### Computed maximum shift of a host atom, outward shift of the neighbours and defect formation energy of selected point defects in crystals that contain arsenic

The following table summarises the maximum shift of a host atom, outward shift of the neighbours and defect formation energy of 17 point defects in crystals that contain arsenic, each calculated with MACE-MPA-0 as implemented in MACE.

```
crystal      crystal structure                                                                               defect  max. shift of a host atom (Å)  mean outward shift of neighbours (Å)  defect formation energy (eV)
Al4AsP3                  P-43m                                                   Al-on-P antisite, cell of 32 atoms                          0.153                                 0.148                          3.02
RuSbAs                  Pmn2_1           Sb-on-As antisite, −1% biaxial strain in the (010) plane, cell of 24 atoms                          0.154                                 0.101                          0.43
Al5As2P3                   R3m                                    Al-on-As antisite (site 2 of 2), cell of 30 atoms                          0.113                                 0.082                          2.69
GaInSbAs                  P3m1                                                  As-on-Ga antisite, cell of 36 atoms                          0.077                                 0.060                          1.22
CdAs2O6                  P-31m                                                         As vacancy, cell of 26 atoms                          0.118                                 0.055                         11.20
TaAs2                     C2/m  As vacancy (5-fold site), −0.8% biaxial strain in the (010) plane, cell of 35 atoms                          0.122                                 0.053                          2.54
Ga2AsP                     R3m                                                  Ga-on-As antisite, cell of 28 atoms                          0.047                                -0.025                          1.37
Ga2AsN                    P3m1                                                  Ga-on-As antisite, cell of 36 atoms                          0.157                                -0.036                          0.79
AlIn5As6                  P3m1                                    As-on-In antisite (site 5 of 5), cell of 36 atoms                          0.073                                -0.054                          1.42
Pd2As                    P-62m                                           As vacancy (site 2 of 2), cell of 26 atoms                          0.202                                -0.061                          1.08
Ca3Ag3AsP2                 P-6                                  P vacancy (next to 6 Ag and 3 Ca), cell of 26 atoms                          0.142                                -0.094                          1.64
Ga4AsP3                  P-43m                                                         Ga vacancy, cell of 31 atoms                          0.356                                -0.180                          2.62
Al5Ga3As8                   Cm                                           Al vacancy (site 4 of 4), cell of 31 atoms                          0.259                                -0.243                          3.11
AlGa2As3                  P3m1                                                         Al vacancy, cell of 23 atoms                          0.276                                -0.245                          3.00
Ga4BSb2As3                 R3m                                     B-on-Ga antisite (site 1 of 4), cell of 40 atoms                          0.269                                -0.263                          1.82
Ga3In2As2P3                 Cm                                  P vacancy (next to 1 Ga and 3 In), cell of 29 atoms                          0.492                                -0.418                          1.87
Ga3In4As7                   C2                                 As vacancy (next to 2 Ga and 2 In), cell of 27 atoms                          0.731                                -0.456                          2.13
```

For these crystals, the maximum shift of a host atom and the defect formation energy appear to vary independently of each other. The defect formation energy ranges from 0.43 eV for the Sb-on-As antisite in RuSbAs to 11.20 eV for the As vacancy in CdAs2O6. Defect energies are for neutral defects, with atoms exchanged with the pure elements.